### Work function and density of states near the Fermi level computed for a set of films with (10-10) faces

The table lists work function and density of states near the Fermi level for 11 films with (10-10) faces, calculated with LDA in SIESTA. Structural relaxation was carried out in advance with r2SCAN, and the values were calculated for those structures.

| crystal | crystal structure | film | work function (eV) | DOS within 0.2 eV of the Fermi level (states/eV per atom) |
|---|---|---|---|---|
| BaMg2(10-10) | P6_3/mmc | 11.3 Å | 1.32 | 0.882 |
| Ti6NO(10-10) | P-31c | 8.9 Å | 2.74 | 0.909 |
| CaCdPb(10-10) | P-62m | 13.3 Å | 2.76 | 0.361 |
| YZrN2(10-10) | R-3m | 9.5 Å | 3.28 | 0.409 |
| Sc2Al(10-10) | P6_3/mmc | 12.6 Å | 3.32 | 1.135 |
| ZrOs2(10-10) | P6_3/mmc | 13.4 Å | 3.66 | 1.134 |
| MgZn2(10-10) | P6_3/mmc | 13.4 Å | 3.66 | 0.318 |
| RhPb(10-10) | P6/mmm | 16.4 Å | 4.15 | 0.528 |
| CoCuSn2(10-10) | P-3m1 | 6.9 Å | 4.34 | 0.674 |
| VMoN2(10-10) | P-3m1 | 9.6 Å | 4.56 | 0.491 |
| NiSe(10-10) | NiAs type | 9.5 Å | 5.16 | 0.731 |

In this table, work function and density of states near the Fermi level show no clear relation to each other. The density of states near the Fermi level ranges from 0.318 states/eV per atom for MgZn2(10-10) to 1.135 states/eV per atom for Sc2Al(10-10).